**Calculated Fermi velocity and Drude plasma energy of crystals of two elements**

Below are Fermi velocity and Drude plasma energy of 10 crystals of two elements, all computed with r2SCAN using the unnamed code.

```
crystal,structure,mean Fermi velocity (×10⁵ m/s),Drude plasma energy (eV)
TiN,R3m,2.74,1.760
Hf2Mo,I4/mmm,3.60,5.292
V2Mo,I4/mmm,4.01,6.951
TiPd2,Immm,4.12,4.381
Pd2Mo,Immm,4.80,5.633
Nb2Mo,I4/mmm,5.43,7.462
W3Mo,Fm-3m,6.23,7.274
Au2Pd,I4/mmm,9.81,6.637
PdSn2,fluorite,10.25,6.676
AgAu2,I4/mmm,12.72,8.283
```

With 8.283 eV, AgAu2 tops the table in Drude plasma energy. At the bottom is TiN, with 1.760 eV. Where the Fermi velocity is higher, the Drude plasma energy is usually higher too. One case against the tendency is PdSn2 versus Nb2Mo: Fermi velocity 10.25 ×10⁵ m/s against 5.43 ×10⁵ m/s, but Drude plasma energy 6.676 eV against 7.462 eV, so the Drude plasma energy of PdSn2 is lower.